### Results for films that contain lithium: electron affinity, band gap and ionisation energy

The following table holds 7 films that contain lithium together with their electron affinity, band gap and ionisation energy, all calculated by me with SCAN in VASP. I did not relax the structures again, as this had been done beforehand with PBEsol.

| crystal | crystal structure | film | electron affinity (eV) | band gap (eV) | ionisation energy (eV) |
|---|---|---|---|---|---|
| LiBr(001) | rock salt | 13.5 Å | 1.09 | 5.822 | 6.909 |
| LiBiTeSe(100) | Pmn2_1 | 6.7 Å | 4.37 | 0.698 | 5.064 |
| NaLiSb2Se4(010) | Cm | 5.7 Å | 4.41 | 0.613 | 5.023 |
| LiBeAs(100) | P4/nmm | 11.2 Å | 2.80 | 1.527 | 4.330 |
| RbLiSe(100) | P4/nmm | 11.4 Å | 1.53 | 2.607 | 4.140 |
| Li3Mg4AgN4(101) | – | 12 Å, Ag at the surface | 2.89 | 0.281 | 3.176 |
| Li3Bi(0001) | P6_3/mmc | 12.7 Å | 2.14 | 0.927 | 3.064 |

The band gap and the electron affinity tend to move in opposite directions: where the band gap is larger, the electron affinity is mostly smaller. I note an exception in LiBiTeSe(100) and Li3Mg4AgN4(101): LiBiTeSe(100) has the larger band gap (0.698 eV, against 0.281 eV for Li3Mg4AgN4(101)), while its electron affinity of 4.37 eV is larger than the 2.89 eV of Li3Mg4AgN4(101). I find the largest band gap for LiBr(001) (5.822 eV) and the smallest for Li3Mg4AgN4(101) (0.281 eV).